**Crystals of four elements: calculated formation energy, density of states near the Fermi level and volume per atom**

For 14 crystals of four elements, the formation energy, density of states near the Fermi level and volume per atom listed here were calculated with r2SCAN, using the unnamed code. Mean atomic masses are taken from the formula rather than from the calculations.

```
crystal             formation energy (eV/atom)  mean atomic mass (u)  DOS within 0.2 eV of the Fermi level (states/eV per atom)  volume per atom (Å³)
InAuPdSb (P3m1)                          -0.35                 135.0                                                       0.33                 21.41
La2GaNiSb4 (P-4m2)                       -0.74                 111.7                                                       0.36                 25.48
In3Cu2Ag2Sn (Pmm2)                        0.03                 100.8                                                       0.30                 19.47
Y4Zn2CuIr (R-3m)                         -0.51                  92.8                                                       0.49                 21.35
TaPb2BiO6 (P4/mmm)                       -1.62                  90.0                                                       0.16                 15.20
ZnCuPb2O4 (P4/mmm)                       -0.97                  75.9                                                       0.10                 15.77
Cu3AsSe3S (R3m)                          -0.21                  66.8                                                       0.36                 20.60
SnGeSiC (R3m)                             0.34                  57.9                                                       0.02                 18.51
ZrNb3CN3 (Amm2)                          -1.22                  53.0                                                       0.28                 11.29
BaLaNi2O6 (P4/mmm)                       -2.10                  49.0                                                       0.35                 11.40
AlGaAsN (Pmm2)                           -0.47                  46.4                                                       0.08                 16.04
Sr2CrMoO6 (Fm-3m)                        -2.78                  41.9                                                       0.23                 11.94
ZnIn2SiO6 (P4/mmm)                       -1.48                  41.9                                                       0.11                 10.19
TiNbVN3 (I4mm)                           -1.40                  39.0                                                       0.59                  9.74
```

With 25.48 Å³, La2GaNiSb4 has the largest volume per atom in the table, and TiNbVN3 has the smallest, at 9.74 Å³. As a rule, the mean atomic mass tends to be higher where the volume per atom is larger. An exception appears with SnGeSiC and TaPb2BiO6. Although SnGeSiC has the larger volume per atom (18.51 Å³ against 15.20 Å³), its mean atomic mass of 57.9 u is lower than the 90.0 u of TaPb2BiO6. In the comparison of AlGaAsN with ZrNb3CN3, the tendency is also broken. Here AlGaAsN shows the larger volume per atom, 16.04 Å³ as opposed to 11.29 Å³, but a mean atomic mass of 46.4 u that is lower than the 53.0 u of ZrNb3CN3. Although InAuPdSb and Y4Zn2CuIr are almost alike in volume per atom, at 21.41 Å³ and 21.35 Å³, their mean atomic masses of 135.0 u and 92.8 u are clearly apart. Among the 5 crystals that contain oxygen, the mean volume per atom is 12.90 Å³, compared with 18.21 Å³ for the remaining ones.